The table lists the work function and maximum atomic spin moment of 10 films that contain cobalt, calculated with BLYP in SIESTA 5.4.2. Structure relaxation had been done separately with PBEsol.

| crystal | crystal structure | film | work function (eV) | max. spin moment of an atom (μB) |
|---|---|---|---|---|
| Mn2CoNi(110) | P4/mmm | 6.1 Å | 4.1 | 3.446 |
| AlFe2Co(110) | P4/mmm | 5.8 Å | 4.0 | 2.454 |
| Ti2Co(110) | I4/mmm | 10.4 Å | 3.0 | 0.132 |
| CoPd(001) | C2/m | 4.4 Å | 4.6 | 1.955 |
| MnCoSi(100) | Pnma | 11.2 Å | 3.4 | 3.508 |
| CoAg(10-10) | R-3m | 6.2 Å | 4.1 | 1.825 |
| FeCoPt2(110) | Pmmm | 8.7 Å | 4.6 | 3.079 |
| CoCu3(110) | Pmmm | 4.1 Å | 4.6 | 1.694 |
| Fe2CoNi(110) | P4/mmm | 8.1 Å | 4.2 | 2.885 |
| Co3Rh(311) | Cu3Au type | 4.3 Å | 4.2 | 1.927 |

No clear trend links the work function to the maximum atomic spin moment here. The largest maximum atomic spin moment in the table belongs to MnCoSi(100), at 3.508 μB, and the smallest to Ti2Co(110), at 0.132 μB.